### Volume per atom and elastic constant C11 of crystals that contain arsenic

For 12 crystals that contain arsenic we calculated the volume per atom and elastic constant C11 with MACE-MPA-0, using MACE, and the results are collected in the following table.

| crystal | volume per atom (Å³) | C11 (GPa) |
|---|---|---|
| Mo6SiAs (Pm-3) | 15.1 | 407.48 |
| WAs2 (I4/mmm) | 17.8 | 267.06 |
| Ti2InFe4As (R-3m) | 13.1 | 259.68 |
| Sr2VAsO6 (P4/mmm) | 12.2 | 218.78 |
| GaFeSbAsO6 (R3) | 13.7 | 181.04 |
| Al4As3P (P-43m) | 22.6 | 121.51 |
| In5AsP4 (I-4m2) | 27.2 | 108.47 |
| GaIn2As2P (P3m1) | 26.7 | 97.67 |
| Mg4PbAs2P2 (P4/mmm) | 24.5 | 71.38 |
| Cd2AsBr (R-3m) | 26.1 | 56.90 |
| CsNa2As (Heusler) | 28.7 | 39.52 |
| CaCdAsI (P-6m2) | 34.5 | 31.74 |

The highest elastic constant C11 belongs to Mo6SiAs (407.48 GPa). The lowest elastic constant C11 belongs to CaCdAsI (31.74 GPa). The elastic constant C11 and the volume per atom mostly move in opposite directions here. Mo6SiAs and Sr2VAsO6 go against this. Although Mo6SiAs has the higher elastic constant C11 of the two, 407.48 GPa against 218.78 GPa, its volume per atom is larger, 15.1 Å³ against 12.2 Å³.